The minimum direct gap and effective hole mass of crystals that contain indium from calculation

This table holds calculated minimum direct gap and effective hole mass for 6 crystals that contain indium. The calculations used vdW-DF and were run in SIESTA. For the structures, I used the result of a relaxation with PBE+D3(BJ) done before these runs. Unlike the other columns, the mean atomic mass follows from the formula alone and needs no calculation.

\begin{tabular}{lrrrr}
\hline
crystal & structure & mean atomic mass (u) & minimum direct gap (eV) & hole mass (mₑ) \\
\hline
InB7N8 & Imm2 & 18.91 & 0.5 & 0.841 \\
AlInO3 & R3m & 37.96 & 0.9 & 2.574 \\
Ga3InSe3S & P3m1 & 74.12 & 0.8 & 0.248 \\
Ga2In2Se3S & P3m1 & 79.76 & 0.7 & 0.244 \\
In2SeS & P-3m1 & 85.17 & 0.6 & 0.195 \\
Ga3InTe2Se2 & P3m1 & 92.14 & 0.4 & 0.140 \\
\hline
\end{tabular}

The largest effective hole mass in the table belongs to AlInO3 (2.574 mₑ), the smallest to Ga3InTe2Se2 (0.140 mₑ). Crystals with a larger effective hole mass mostly have a lower mean atomic mass. The tendency does not hold for AlInO3 and InB7N8. With 2.574 mₑ against 0.841 mₑ, AlInO3 has the larger effective hole mass, but its mean atomic mass, 37.96 u, is higher than that of InB7N8, 18.91 u.